For 11 crystals of space group P-31m that contain nitrogen, the lattice parameter c and volume per atom were calculated with PBEsol in the unnamed code. The results follow.

<table>
<tr><th>crystal</th><th>c (Å)</th><th>volume per atom (Å³)</th></tr>
<tr><td>Cr2N</td><td>4.3598</td><td>9.338</td></tr>
<tr><td>V6CN2</td><td>4.4909</td><td>10.321</td></tr>
<tr><td>Ti2N</td><td>4.7237</td><td>11.913</td></tr>
<tr><td>Mo2N</td><td>4.7740</td><td>11.969</td></tr>
<tr><td>W2N</td><td>4.7883</td><td>12.104</td></tr>
<tr><td>Zr3C2N</td><td>5.4495</td><td>12.418</td></tr>
<tr><td>Mn2FeC6N6</td><td>6.4163</td><td>12.900</td></tr>
<tr><td>Ta2N</td><td>4.9173</td><td>13.097</td></tr>
<tr><td>Nb2N</td><td>4.9506</td><td>13.193</td></tr>
<tr><td>Ta6CN2</td><td>4.9101</td><td>13.255</td></tr>
<tr><td>Nb6CN2</td><td>4.9443</td><td>13.379</td></tr>
</table>

Crystals with a larger lattice parameter c tend to have a larger volume per atom as well. Compare Zr3C2N and Ta6CN2. The lattice parameter c is larger for Zr3C2N (5.4495 Å) than for Ta6CN2 (4.9101 Å), while the volume per atom is smaller for Zr3C2N (12.418 Å³) than for Ta6CN2 (13.255 Å³). No crystal in the table exceeds the volume per atom of Nb6CN2, which is 13.379 Å³. None falls below that of Cr2N, which is 9.338 Å³.